### Crystals of four elements and their minimum direct gap, effective electron mass and mean nearest-neighbour distance

We calculated the minimum direct gap, effective electron mass and mean nearest-neighbour distance of 11 crystals of four elements. The method was PBEsol+U. The calculations ran in VASP 6.6.1. The column with the mean atomic mass needs no calculation. The formula determines it.

```
crystal      structure  minimum direct gap (eV)  mean atomic mass (u)  electron mass (mₑ)  mean nearest-neighbour distance (Å)
ZnCdW2O8            P2                    2.990                    56                1.88                               1.8930
MgZnCo4O8        F-43m                    2.282                    32                0.86                               1.8963
ScAlCu2O4         C2/m                    2.674                    33                0.60                               1.8580
MgZnRh4O8        F-43m                    0.896                    45                0.56                               1.9892
ZrHfSi2O8         Immm                    1.571                    38                0.55                               1.8502
HfSi2GeO8         Immm                    2.329                    36                0.36                               1.8294
HfSi2SnO8         Immm                    2.503                    40                0.34                               1.8427
ScZnInO4           R3m                    1.747                    41                0.34                               2.0260
SrYbMg4Sb4        P2/m                    0.698                    84                0.26                               2.9254
MgZnCdO3            Cm                    1.116                    42                0.21                               1.9654
ZnSnAsP     I2_12_12_1                    0.514                    72                0.04                               2.4162
```

The effective electron mass ranges from 0.04 mₑ for ZnSnAsP to 1.88 mₑ for ZnCdW2O8. The effective electron mass and the minimum direct gap tend to rise together. There may be exceptions. Not every pair follows the trend. For MgZnRh4O8, the effective electron mass is 0.56 mₑ and the minimum direct gap is 0.896 eV. For HfSi2SnO8, they are 0.34 mₑ and 2.503 eV. So MgZnRh4O8 has the larger effective electron mass but the smaller minimum direct gap.

Not every crystal here has been made. These calculations cannot tell which ones can be. Some are known only from calculations.